# Band gap and lattice parameter a of crystals of space group Fm-3m that contain fluorine

Calculation setup: RPBE, code SIESTA. The table gives band gap and lattice parameter a for 7 crystals of space group Fm-3m that contain fluorine.

```
crystal    band gap (eV)   a (Å)
ZrNiF6             1.599   8.177
MgZrF6             6.563   8.187
ZrCoF6             0.000   8.227
ZrCrF6             0.000   8.332
ZrMnF6             3.092   8.395
Rb2CdHgF6          2.105   9.206
Cs6TeSF2           1.778  11.882
```

I see no consistent connection between band gap and lattice parameter a in these data.